This table contains 10 point defects in crystals that contain silicon. Their substitution energy, change in volume per atom and distance to the site's neighbours were not taken from experiment but calculated with MACE-MPA-0 in MACE.

| crystal | crystal structure | defect | substitution energy (eV) | change in volume (%) | mean distance to neighbours (Å) |
|---|---|---|---|---|---|
| TiSiGe | F222 | Sn-doped, cell of 36 atoms | 0.91 | 1.76 | 2.826 |
| Co3IrSi4 | R3 | Ga-doped, cell of 32 atoms | 0.52 | 0.72 | 2.635 |
| TiSi2 | Fddd | Al-doped, +1% biaxial strain in the (001) plane, cell of 36 atoms | 0.43 | 0.35 | 2.721 |
| ZnSiAs2 | I-42d | Cd-doped, cell of 32 atoms | 0.41 | 1.42 | 2.632 |
| Zr2HfTiSi4 | Pm | Nb-doped, cell of 32 atoms | 0.23 | 0.14 | 2.730 |
| Si3Ge | Fmm2 | As-doped, cell of 32 atoms | 0.09 | 0.06 | 2.461 |
| SiGe2Sn | Pm | Al-doped, cell of 24 atoms | −0.04 | 1.10 | 2.518 |
| WSi2 | I4/mmm | Nb-doped, −0.5% biaxial strain in the (001) plane, cell of 27 atoms | −0.36 | 0.35 | 2.628 |
| Zn4Si3GeN8 | P1 | O-doped, cell of 32 atoms | −1.85 | 0.75 | 1.782 |
| Si2SnO6 | C2 | Al-doped, cell of 36 atoms | −2.76 | −1.76 | 1.765 |

Crystals with a higher substitution energy tend to have a larger distance to the site's neighbours as well. Against this tendency, the distance to the site's neighbours of Ga-doped Co3IrSi4 (2.635 Å) is smaller than that of Nb-doped Zr2HfTiSi4 (2.730 Å), even though the substitution energy of Ga-doped Co3IrSi4 (0.52 eV) is higher than that of Nb-doped Zr2HfTiSi4 (0.23 eV). Among the listed crystals, the distance to the site's neighbours of Sn-doped TiSiGe is largest and that of Al-doped Si2SnO6 is smallest, with 2.826 Å and 1.765 Å respectively. Neutral defects are considered, with energies referenced to the pure elements for the atoms exchanged.